Computed gap between filled and empty levels and maximum atomic spin moment of point defects in crystals that contain hafnium

The gap between filled and empty levels and maximum atomic spin moment given here for 11 point defects in crystals that contain hafnium came from PBE calculations run in the unnamed plane-wave code.

```
crystal,crystal structure,defect,gap between filled and empty levels (eV),max. spin moment of an atom (μB)
HfSn3O8,C2/m,6.25% N,0.980,0.7
Hf3TiO8,I-42m,"H interstitial, cell of 25 atoms",0.000,0.4
BaSrHf2O6,Cmmm,25% Fe,0.000,3.1
HfSiO4,I4_1/amd,"P-doped, cell of 36 atoms",0.696,0.3
HfTiPb2O6,I4mm,"In-doped, cell of 40 atoms",0.260,0.2
Zr3Hf3N4O6,Cm,11.1% V,0.430,0.8
ZrHfTi2O8,Pmm2,"In-doped, cell of 24 atoms",0.000,0.5
Ba2HfTiO6,Amm2,"N-doped, cell of 40 atoms",0.761,0.6
ZrHf2N4,Pm,"N interstitial, cell of 29 atoms",0.762,0.2
HfGeO4,I4_1/a,"Ge vacancy, cell of 23 atoms",0.377,0.6
HfO2,P2_1/c,"La-doped, cell of 24 atoms",0.000,0.4
```

In this set, the maximum atomic spin moment did not follow the gap between filled and empty levels in any clear way.